For 10 crystals of four elements, the table gives the maximum zone-centre phonon frequency without LO shift, minimum optical phonon frequency, bulk modulus and longitudinal speed of sound that PET-OMat-S calculations in UPET 0.3.1 yield.

| crystal | structure | max. phonon at Γ, no LO shift (cm⁻¹) | min. optical phonon at Γ (cm⁻¹) | bulk modulus (GPa) | longitudinal speed of sound (km/s) |
|---|---|---|---|---|---|
| NaYInAg | P4mm | 156.94 | 72 | 19.13 | 2.522 |
| LiY2ZnIn2 | P-6m2 | 389.58 | -53 | 52.37 | 4.007 |
| Ta2NbPO10 | Cm | 991.63 | 66 | 129.43 | 5.881 |
| TiNi2RuSi8 | P2/m | 415.50 | -79 | 137.39 | 6.700 |
| Fe2Co2NiPd3 | P2/m | 267.45 | 39 | 141.35 | 5.019 |
| Al2NiAgRu | I4mm | 334.84 | 99 | 141.77 | 5.516 |
| CoNiIrSi6 | I4mm | 377.09 | 102 | 155.26 | 5.835 |
| Pt3IrSi2Ge2 | Pm | 384.56 | 39 | 168.00 | 4.458 |
| Ti6VC2N5 | R3m | 690.05 | 101 | 264.63 | 9.550 |
| Ta2Nb2VN5 | P-6m2 | 658.02 | 79 | 323.93 | 7.600 |

The longitudinal speed of sound ranges from 2.522 km/s for NaYInAg to 9.550 km/s for Ti6VC2N5. When we move to crystals whose maximum zone-centre phonon frequency without LO shift is higher, the longitudinal speed of sound mostly becomes higher too. Compare LiY2ZnIn2 with Al2NiAgRu: the maximum zone-centre phonon frequency without LO shift is 389.58 cm⁻¹ for LiY2ZnIn2 and 334.84 cm⁻¹ for Al2NiAgRu, while the longitudinal speed of sound is 4.007 km/s and 5.516 km/s. So the crystal with the higher maximum zone-centre phonon frequency without LO shift here has the lower longitudinal speed of sound. We write imaginary phonon frequencies as negative values in the table. When one appears, the structure is not stable in the form shown.